## Zirconium vacancies: outward shift of the neighbours, density of states near the Fermi level and defect formation energy

The table covers 10 zirconium vacancies. For each one it lists the outward shift of the neighbours, density of states near the Fermi level and defect formation energy, as calculated in the unnamed plane-wave code with PBEsol.

| crystal | crystal structure | defect | mean outward shift of neighbours (Å) | DOS within 0.4 eV of the Fermi level (states/eV per atom) | defect formation energy (eV) |
|---|---|---|---|---|---|
| ZrTiH2 | Pmmm | Zr vacancy, cell of 31 atoms | −0.2 | 0.6 | 2.46 |
| ZrTiSi2 | Pmc2_1 | Zr vacancy, cell of 31 atoms | −0.1 | 0.5 | 3.80 |
| Zr3InN2 | P6_3/mmc | Zr vacancy (3-fold site), cell of 35 atoms | 0.1 | 0.4 | 2.86 |
| Zr4CN3 | C2/m | Zr vacancy (next to 2 C and 4 N), cell of 31 atoms | 0.1 | 0.3 | 6.17 |
| Zr5Sn2C3 | R-3m | Zr vacancy (site 3 of 3), cell of 29 atoms | 0.1 | 0.3 | 5.36 |
| ZrTi2N3 | P-3m1 | Zr vacancy, cell of 23 atoms | 0.0 | 0.4 | 3.19 |
| ZrTaC2 | C2/m | Zr vacancy, cell of 31 atoms | 0.1 | 0.2 | 6.63 |
| ZrTa2C3 | P-3m1 | Zr vacancy, cell of 23 atoms | 0.0 | 0.3 | 6.41 |
| ZrTaTe2Se2 | P2/m | Zr vacancy, cell of 23 atoms | −0.1 | 0.4 | 3.89 |
| Zr5S8 | R-3m | Zr vacancy (site 2 of 3), cell of 25 atoms | 0.0 | 0.3 | 3.15 |

Compare density of states near the Fermi level and defect formation energy and you find that the higher the density of states near the Fermi level, the lower the defect formation energy, in most but not all cases. The Zr vacancy in ZrTaTe2Se2 and the Zr vacancy in Zr5S8 run against this: the Zr vacancy in ZrTaTe2Se2 has the higher density of states near the Fermi level (0.4 states/eV per atom against 0.3 states/eV per atom), yet its defect formation energy is higher (3.89 eV against 3.15 eV).

Look also at the Zr vacancy in ZrTiSi2 and the Zr vacancy in Zr3InN2. The density of states near the Fermi level is higher for the Zr vacancy in ZrTiSi2, with 0.5 states/eV per atom against 0.4 states/eV per atom for the Zr vacancy in Zr3InN2. The defect formation energy of the Zr vacancy in ZrTiSi2, however, is higher: 3.80 eV for the Zr vacancy in ZrTiSi2 against 2.86 eV for the Zr vacancy in Zr3InN2. The defect formation energy runs from 2.46 eV for the Zr vacancy in ZrTiH2 up to 6.63 eV for the Zr vacancy in ZrTaC2. It helps to group the crystals. Those that contain carbon, 4 in all, have a mean defect formation energy of 6.14 eV, while the others come to 3.23 eV. The defect energies assume neutral defects and atoms exchanged with the pure elements.